## Defect formation energy, maximum shift of a host atom and outward shift of the neighbours of point defects in crystals that contain indium

Calculated defect formation energy, maximum shift of a host atom and outward shift of the neighbours for 15 point defects in crystals that contain indium. Method: PET-OMAD-S. Code: UPET.

| crystal | crystal structure | defect | defect formation energy (eV) | max. shift of a host atom (Å) | mean outward shift of neighbours (Å) |
|---|---|---|---|---|---|
| InAgAu3 | P3m1 | Au-on-Ag antisite, cell of 30 atoms | 0.0 | 0.2 | -0.01 |
| GaIn | CsCl type | In vacancy, cell of 31 atoms | 0.5 | 1.2 | -0.60 |
| Nb6InSn | Pm-3 | In-on-Sn antisite, cell of 32 atoms | 0.8 | 0.0 | 0.01 |
| Zr2InC | P6_3/mmc | In vacancy, cell of 31 atoms | 2.4 | 0.0 | 0.00 |
| GaIn2Sb2As | P3m1 | In vacancy (next to 3 As and 1 Sb), cell of 23 atoms | 2.7 | 0.4 | -0.34 |
| AlInSe3 | R3c | Al vacancy, cell of 29 atoms | 3.8 | 0.4 | 0.00 |
| ScIn3N4 | Pm-3m | N vacancy (next to 6 In), cell of 31 atoms | 1.3 | 0.0 | 0.00 |
| Ti2InC | P6_3/mmc | C vacancy, cell of 31 atoms | 3.3 | 0.1 | 0.06 |
| AlInSbN | P3m1 | N vacancy, cell of 35 atoms | 0.7 | 0.8 | -0.77 |
| YSc2InN4 | P2/m | In-on-Sc antisite (site 1 of 2), cell of 32 atoms | 4.7 | 0.1 | 0.06 |
| In3SbAsP | Pm | As-on-In antisite (site 1 of 6), cell of 24 atoms | 1.2 | 0.1 | -0.04 |
| La4InTe3 | I4/mmm | Te vacancy (site 1 of 2), cell of 31 atoms | 3.4 | 0.2 | -0.08 |
| MgIn2 | C2/m | Mg-on-In antisite, cell of 27 atoms | 0.0 | 0.2 | -0.02 |
| In3Sb2As | P3m1 | In vacancy (next to 1 As and 3 Sb), cell of 23 atoms | 2.4 | 0.5 | -0.49 |
| GaIn3Sb3P | Amm2 | Ga vacancy, cell of 31 atoms | 1.8 | 0.6 | -0.47 |

- Average outward shift of the neighbours: -0.42 Å over the 5 crystals that contain antimony, -0.06 Å over all others.
- Most crystals here follow one pattern. The larger the maximum shift of a host atom, the smaller the outward shift of the neighbours. A few break it.
- The Al vacancy in AlInSe3 and the As-on-In antisite in In3SbAsP go against this. Maximum shift of a host atom: 0.4 Å for the Al vacancy in AlInSe3, 0.1 Å for the As-on-In antisite in In3SbAsP. Outward shift of the neighbours: 0.00 Å for the Al vacancy in AlInSe3, -0.04 Å for the As-on-In antisite in In3SbAsP. So the Al vacancy in AlInSe3 has the larger maximum shift of a host atom but the larger outward shift of the neighbours.

Defect energies are for atoms exchanged with the pure elements. The defects carry no charge.